Table of transverse speed of sound and band gap for crystals that contain cadmium

The transverse speed of sound and band gap given here for 10 crystals that contain cadmium came from PBEsol calculations run in GPAW 26.7.0.

| crystal | transverse speed of sound (km/s) | band gap (eV) |
|---|---|---|
| CdO (rock salt) | 2.419 | 0.000 |
| MgCdSe2 (P-4m2) | 1.828 | 1.430 |
| Mg2Cd2SeS3 (Amm2) | 2.109 | 1.608 |
| Li2CdSiS4 (I-42m) | 2.515 | 2.532 |
| CdO (wurtzite) | 1.552 | 0.000 |
| HgCdSe2 (P-4m2) | 1.464 | 0.000 |
| SrCd (CsCl type) | 1.767 | 0.000 |
| Cd3Pd2 (P-3m1) | 1.588 | 0.000 |
| CaCdAu2 (Heusler) | 1.310 | 0.000 |
| MgCd (R-3m) | 1.723 | 0.000 |

In most pairs of crystals, the one with the higher transverse speed of sound also had the larger band gap. CdO (rock salt) and MgCdSe2 did not fit this. The transverse speed of sound of CdO (rock salt) was higher (2.419 km/s against 1.828 km/s), but its band gap, 0.000 eV, was smaller than the 1.430 eV of MgCdSe2. Li2CdSiS4 came out with the highest transverse speed of sound (2.515 km/s), while CaCdAu2 had the lowest (1.310 km/s).